Films that contain selenium and their ionisation energy, band gap and electron affinity

We calculated the ionisation energy, band gap and electron affinity of 9 films that contain selenium with PBE, using CP2K, and the results are listed below. The geometries come from an earlier relaxation with r2SCAN.

```
crystal,crystal structure,film,ionisation energy (eV),band gap (eV),electron affinity (eV)
MgSe(110),zinc blende,4.2 Å,6.60,3.120,3.5
MgZnSe2(11-20),P3m1,10.4 Å,5.89,2.291,3.6
CdPbSeS(11-20),P3m1,4.1 Å,5.25,0.789,4.5
HgSe(11-20),wurtzite,8.9 Å,5.45,0.922,4.5
ZnPbSeS(10-10),P6_3mc,6.8 Å,5.34,1.974,3.4
Rb2Se(110),antifluorite,11.5 Å,3.29,1.546,1.7
InAgSe2(110),I-42d,12.9 Å,5.56,0.850,4.7
Hg3Te2Se(100),I-4m2,9.0 Å,4.95,0.597,4.4
Ge2SnTe2Se(11-20),P3m1,6.3 Å,5.03,0.709,4.3
```

MgSe(110) comes out on top in ionisation energy, at 6.60 eV, while Rb2Se(110) sits at the bottom with 3.29 eV. On the whole, a higher ionisation energy goes with a larger band gap in this table. Expect some exceptions. Not every pair follows this. For CdPbSeS(11-20) the ionisation energy is 5.25 eV and the band gap is 0.789 eV. For Rb2Se(110) they are 3.29 eV and 1.546 eV. So the higher ionisation energy here comes with the smaller band gap. The ionisation energy of CdPbSeS(11-20) (5.25 eV) is very close to that of ZnPbSeS(10-10) (5.34 eV). Their band gap, 0.789 eV and 1.974 eV, is clearly different.